Calculated density and mean nearest-neighbour distance for crystals of space group P2_13

We start from 15 crystals of space group P2_13. For each of them the table gives the density and mean nearest-neighbour distance, calculated at the CHGNet 0.3.0 level with the chgnet package.

| crystal | density (g/cm³) | mean nearest-neighbour distance (Å) |
|---|---|---|
| IrSi | 13.468 | 2.47 |
| OsSi | 13.407 | 2.41 |
| FePb | 11.138 | 2.78 |
| RuGe | 9.974 | 2.50 |
| PtSnS | 9.499 | 2.53 |
| FeGe | 8.439 | 2.41 |
| RuSi | 8.166 | 2.40 |
| HfSO | 8.117 | 2.25 |
| BaPtSi | 7.888 | 2.68 |
| CoSi | 6.634 | 2.31 |
| FeSi | 6.370 | 2.34 |
| NiSi | 6.274 | 2.32 |
| CrSi | 5.475 | 2.35 |
| ZrSO | 4.803 | 2.27 |
| GeO2 | 3.518 | 1.75 |

Crystals with a higher density mostly have a larger mean nearest-neighbour distance as well, although this is a tendency rather than a strict rule. Compare HfSO with CrSi. Although HfSO has the higher density of the two (8.117 g/cm³ against 5.475 g/cm³), its mean nearest-neighbour distance of 2.25 Å is smaller than the 2.35 Å of CrSi. No crystal in the table exceeds FePb in mean nearest-neighbour distance (2.78 Å), and none falls below GeO2 (1.75 Å).